Crystals of three elements compared by density of states near the Fermi level and degree of spin polarisation near the Fermi level

The table lists density of states near the Fermi level and degree of spin polarisation near the Fermi level for 9 crystals of three elements, calculated with PW91 in GPAW 26.7.0. Before these calculations, the structures were relaxed with PBEsol. The mean atomic mass is not a result of the calculations. It follows directly from the formula.

| crystal | structure | mean atomic mass (u) | DOS within 0.2 eV of the Fermi level (states/eV per atom) | degree of spin polarisation (%) |
|---|---|---|---|---|
| Al3CoCu2 | P4/mmm | 44.50 | 0.313 | 16.6 |
| ZrRuN2 | P4/mmm | 55.08 | 0.719 | 29.8 |
| MnCo2Si | Heusler | 50.22 | 0.302 | 99.2 |
| MgFeGe | P-62m | 50.93 | 0.711 | 45.2 |
| FeCoPt2 | Heusler | 126.23 | 1.363 | 80.0 |
| LiVTe2 | R-3m | 78.27 | 0.948 | 94.7 |
| YMnSi | P4/nmm | 57.31 | 0.785 | 39.8 |
| Co6PdPt | P4/mmm | 81.89 | 1.126 | 72.0 |
| TiFe3O6 | R3 | 31.14 | 0.519 | 90.5 |

Sorting the crystals by mean atomic mass leaves the degrees of spin polarisation near the Fermi level without a clear trend.